For 18 crystals that contain selenium, the Poisson's ratio and elastic constant C44 were calculated with Stillinger-Weber using LAMMPS 22 Jul 2025, and the results are collected in the table below. Whether each of these crystals can actually be prepared is not determined by calculations of this type, and several exist only on paper.

<table>
<tr><th>crystal</th><th>structure</th><th>Poisson's ratio</th><th>C44 (GPa)</th></tr>
<tr><td>Cd3SeS2</td><td>I-4m2</td><td>0.235</td><td>42.5</td></tr>
<tr><td>Cd3Se2S</td><td>I-4m2</td><td>0.246</td><td>39.0</td></tr>
<tr><td>ZnCd3SeS3</td><td>P3m1</td><td>0.244</td><td>36.5</td></tr>
<tr><td>Zn3CdSe4</td><td>P-43m</td><td>0.302</td><td>35.0</td></tr>
<tr><td>Cd5TeSeS3</td><td>R3m</td><td>0.255</td><td>30.4</td></tr>
<tr><td>Cd8TeSe4S3</td><td>P3m1</td><td>0.252</td><td>30.3</td></tr>
<tr><td>Zn4Te3Se</td><td>P-43m</td><td>0.323</td><td>30.2</td></tr>
<tr><td>Cd2HgSeS2</td><td>P3m1</td><td>0.268</td><td>29.2</td></tr>
<tr><td>Cd8Te4SeS3</td><td>P3m1</td><td>0.275</td><td>24.8</td></tr>
<tr><td>Zn2Cd2TeSe3</td><td>R3m</td><td>0.300</td><td>24.1</td></tr>
<tr><td>ZnHg2Se3</td><td>I-4m2</td><td>0.335</td><td>22.9</td></tr>
<tr><td>Hg3SeS2</td><td>P31m</td><td>0.341</td><td>20.1</td></tr>
<tr><td>Hg2TeSe</td><td>P-4m2</td><td>0.345</td><td>19.8</td></tr>
<tr><td>Hg5Se2S3</td><td>R3m</td><td>0.341</td><td>19.6</td></tr>
<tr><td>Hg7Se3S4</td><td>R3m</td><td>0.341</td><td>19.5</td></tr>
<tr><td>ZnHg4Te4Se</td><td>I-4</td><td>0.343</td><td>19.0</td></tr>
<tr><td>Hg4TeSe2S</td><td>P3m1</td><td>0.348</td><td>16.5</td></tr>
<tr><td>Hg6Te3Se2S</td><td>P3m1</td><td>0.348</td><td>15.1</td></tr>
</table>

Of the crystals in the table, Cd3SeS2 has the highest elastic constant C44 (42.5 GPa) and Hg6Te3Se2S the lowest (15.1 GPa). In most cases, a higher elastic constant C44 is accompanied by a lower Poisson's ratio. Zn3CdSe4 departs from this tendency: its elastic constant C44 is higher than that of Cd2HgSeS2 (35.0 GPa against 29.2 GPa), yet its Poisson's ratio is higher (0.302 against 0.268). The same irregularity appears for Zn4Te3Se relative to Cd8Te4SeS3. Here Zn4Te3Se has the higher elastic constant C44 of the two, with 30.2 GPa against 24.8 GPa, and yet its Poisson's ratio is higher, amounting to 0.323 as against 0.275 for Cd8Te4SeS3. In elastic constant C44, Cd5TeSeS3 and Zn4Te3Se are almost equal, at 30.4 GPa and 30.2 GPa. In Poisson's ratio, by contrast, they differ distinctly, at 0.255 and 0.323. Averaged over the 9 crystals that contain mercury, the elastic constant C44 is 20.2 GPa. For the others, the mean is 32.5 GPa.